## Point defects in crystals that contain gallium compared by density of states near the Fermi level and distance to the site's neighbours

The table below lists the calculated density of states near the Fermi level and distance to the site's neighbours of 11 point defects in crystals that contain gallium. All values were obtained with PBEsol in Quantum ESPRESSO.

| crystal | crystal structure | defect | DOS within 0.4 eV of the Fermi level (states/eV per atom) | mean distance to neighbours (Å) |
|---|---|---|---|---|
| GaMo2C | P6_3/mmc | 12.5% N | 0.583 | 2.095 |
| Ti2Ga2PtRh | P-6m2 | 16.7% Nb | 0.562 | 2.825 |
| CaGa | Cmcm | 25% Sn | 0.558 | 2.747 |
| GaIn2BiP2 | P3m1 | 25% Se, −1% biaxial strain in the (0001) plane | 0.257 | 2.677 |
| NbGa3 | I4/mmm | 20% Mo | 0.254 | 2.785 |
| KGa2In2 | I4/mmm | 25% Al | 0.314 | 2.785 |
| GaRu | P4/mmm | 6.25% In, −1.5% biaxial strain in the (001) plane | 0.825 | 2.655 |
| Ti2GaC | P6_3/mmc | Pb-doped, cell of 32 atoms | 0.356 | 2.971 |
| Ga3Sb2P | P3m1 | 16.7% Ge | 0.237 | 2.561 |
| AlGaBi2 | P3m1 | 11.1% Si, +2% biaxial strain in the (0001) plane | 0.135 | 2.745 |
| AlGaMo6 | Pm-3 | Zn-doped, cell of 32 atoms | 0.427 | 2.741 |

The spread in density of states near the Fermi level is bounded by AlGaBi2 with 11.1% Si, at 0.135 states/eV per atom, and GaRu with 6.25% In, at 0.825 states/eV per atom. The distance to the site's neighbours does not appear to follow the density of states near the Fermi level in any recognisable way here.